Listed below are 17 crystals that contain gallium together with their shear modulus, mean nearest-neighbour distance, Poisson's ratio and bulk modulus. The values come from PBE calculations performed in the unnamed plane-wave code.

```
crystal      structure  shear modulus (GPa)  mean nearest-neighbour distance (Å)  Poisson's ratio  bulk modulus (GPa)
Ga4Te5S             P1                   15                               2.5353            0.224                21.4
Ga3SbAs2         I-4m2                   35                               2.5383            0.234                54.1
Ga2SbAs         Pmc2_1                   32                               2.5424            0.239                51.4
AlGa4InAs6        C222                   37                               2.5014            0.242                59.5
Al2Ga2AsP3        Fmm2                   47                               2.3946            0.244                75.7
Ga2TeS2             P1                   16                               2.3705            0.248                26.9
Ga3In2P5            C2                   42                               2.4253            0.248                69.0
AlGaIn2Sb4          Cm                   23                               2.7372            0.264                41.2
GaIn2Sb3          Imm2                   22                               2.7549            0.265                39.0
GaIn3Sb2As2       Fmm2                   24                               2.6410            0.271                43.9
MgGa2O4            R3m                   78                               1.9561            0.292               161.9
Ga2MoO6       P4_2/mnm                   89                               1.9372            0.294               186.6
GaCuSeS            P-4                   32                               2.3556            0.294                67.1
Ga3InO6             R3                   74                               1.9749            0.318               179.3
BeAlGaO4        P2_1/m                   57                               1.7279            0.330               149.6
Ga4Bi3Sb          I4mm                   11                               2.9052            0.347                33.6
Ga3InS6             R3                   23                               2.4292            0.365                77.8
```

Crystals with a higher bulk modulus tend to have a smaller mean nearest-neighbour distance, although the trend is not without exceptions. One departure concerns Ga3SbAs2 and Ga2TeS2. The bulk modulus is 54.1 GPa for Ga3SbAs2 and 26.9 GPa for Ga2TeS2, while the mean nearest-neighbour distance is 2.5383 Å and 2.3705 Å respectively, so the mean nearest-neighbour distance of Ga3SbAs2 is larger despite the higher bulk modulus. Among the crystals listed, Ga4Bi3Sb has the largest mean nearest-neighbour distance, at 2.9052 Å, while BeAlGaO4 has the smallest, at 1.7279 Å.